# Calculated mean nearest-neighbour distance, density and formation energy of crystals that contain nickel

This table contains 9 crystals that contain nickel. Their mean nearest-neighbour distance, density and formation energy were computed in VASP with PBE.

\begin{tabular}{lrrr}
\hline
crystal & mean nearest-neighbour distance (Å) & density (g/cm³) & formation energy (eV/atom) \\
\hline
Ni2SiO4 (spinel) & 1.79 & 5.2 & -1.527 \\
NiPdH4S2O10 (P-1) & 1.38 & 3.3 & -1.059 \\
CaGaNi2Si (I4mm) & 2.48 & 5.2 & -0.541 \\
YNi2B2C (I4/mmm) & 1.86 & 6.1 & -0.538 \\
La2InNi2 (P4/mbm) & 2.82 & 7.4 & -0.460 \\
FeCoNi2B4 (Pm) & 1.95 & 7.2 & -0.335 \\
MnFeNi5Pt (Imma) & 2.51 & 10.4 & -0.155 \\
NiRu11 (Pmm2) & 2.63 & 11.9 & 0.030 \\
Ni2NCl (P4\_2) & 1.91 & 4.8 & 0.099 \\
\hline
\end{tabular}

The mean nearest-neighbour distance ranges from 1.38 Å for NiPdH4S2O10 to 2.82 Å for La2InNi2. Crystals with a larger mean nearest-neighbour distance tend to have a higher density as well. This tendency is not followed by CaGaNi2Si and YNi2B2C. Although CaGaNi2Si has the larger mean nearest-neighbour distance (2.48 Å, compared with 1.86 Å for YNi2B2C), its density of 5.2 g/cm³ is lower than the 6.1 g/cm³ of YNi2B2C. The mean nearest-neighbour distance of CaGaNi2Si, 2.48 Å, is close to that of MnFeNi5Pt, 2.51 Å. The density, however, is 5.2 g/cm³ for CaGaNi2Si and 10.4 g/cm³ for MnFeNi5Pt.

It is not shown by calculations of this kind whether all of these crystals can be made, and some of them exist only on paper.